### Films that contain phosphorus: ionisation energy, band gap and electron affinity

We run VASP 6.6.1 with BLYP on 6 films that contain phosphorus and report their calculated ionisation energy, band gap and electron affinity in the table. Before these calculations, we relax the crystal structures with PBEsol.

```json
[
  {"crystal": "AlP(10-10)", "crystal structure": "wurtzite", "film": "10.0 Å", "ionisation energy (eV)": 5.468, "band gap (eV)": 2.0, "electron affinity (eV)": 3.51},
  {"crystal": "Al2GaIn2P5(11-20)", "crystal structure": "R3m", "film": "8.0 Å", "ionisation energy (eV)": 5.230, "band gap (eV)": 1.4, "electron affinity (eV)": 3.78},
  {"crystal": "Al2AsP(110)", "crystal structure": "–", "film": "8 Å, P at the surface", "ionisation energy (eV)": 5.313, "band gap (eV)": 1.4, "electron affinity (eV)": 3.95},
  {"crystal": "In2AsP(11-20)", "crystal structure": "P3m1", "film": "6.3 Å", "ionisation energy (eV)": 5.071, "band gap (eV)": 1.1, "electron affinity (eV)": 3.96},
  {"crystal": "BeSnP2(110)", "crystal structure": "I-42d", "film": "3.8 Å", "ionisation energy (eV)": 5.165, "band gap (eV)": 1.0, "electron affinity (eV)": 4.13},
  {"crystal": "SiGeP2(010)", "crystal structure": "Cm", "film": "6.9 Å", "ionisation energy (eV)": 4.723, "band gap (eV)": 0.4, "electron affinity (eV)": 4.35}
]
```

The electron affinity reaches its maximum for SiGeP2(010) (4.35 eV) and its minimum for AlP(10-10) (3.51 eV). Where the electron affinity is larger, the band gap is usually smaller. For the 3 crystals that contain aluminium, the mean electron affinity is 3.75 eV, while the remaining crystals average 4.15 eV.